**Computed band gap and effective electron mass of selected crystals of space group Cm that contain oxygen**

The following values of the band gap and effective electron mass refer to 7 crystals of space group Cm that contain oxygen and were obtained from PBE+D3(BJ) calculations performed with GPAW. The crystal structures had been relaxed with PBE before these calculations were performed.

```
crystal,band gap (eV),electron mass (mₑ)
GaIn3O6,1.0,0.173
MgZn3O4,1.3,0.205
Ga3InO6,1.3,0.180
AlGaIn2O6,1.4,0.210
AlInO3,1.9,0.260
LuGa3O6,2.2,0.286
Al3GaO6,3.6,0.355
```

Taken as a whole, the data suggest that a larger effective electron mass is usually accompanied by a larger band gap. A mean effective electron mass of 0.206 mₑ is found for the 4 entries that contain indium, compared with 0.282 mₑ for the rest of the table. Band gaps from PBE+D3(BJ) usually underestimate the measured values.